Values of densities of states near the Fermi level were computed with PBEsol in Quantum ESPRESSO for 7 crystals that contain rhenium. They are listed below. The crystal structures had been relaxed with PBE before these calculations. Unlike the other columns, the mean atomic mass is not calculated but taken from the formula.

| crystal | structure | DOS within 0.2 eV of the Fermi level (states/eV per atom) | mean atomic mass (u) |
|---|---|---|---|
| FeNiPtRe | Pmmm | 1.282 | 124 |
| VRe4 | Fmmm | 0.944 | 159 |
| TaRe | P4/nmm | 0.669 | 184 |
| NbRe | Cmmm | 0.583 | 140 |
| TaReSi4 | C2/m | 0.201 | 80 |
| ReWO6 | P4/mmm | 0.170 | 58 |
| VReSi4 | C2/m | 0.159 | 58 |

With 1.282 states/eV per atom, FeNiPtRe has the highest density of states near the Fermi level in the table, while VReSi4 has the lowest, 0.159 states/eV per atom. A higher mean atomic mass usually goes together with a higher density of states near the Fermi level in this table. This does not hold for TaRe and FeNiPtRe: TaRe has the higher mean atomic mass of the two, 184 u compared with 124 u, while its density of states near the Fermi level of 0.669 states/eV per atom is lower than the 1.282 states/eV per atom of FeNiPtRe.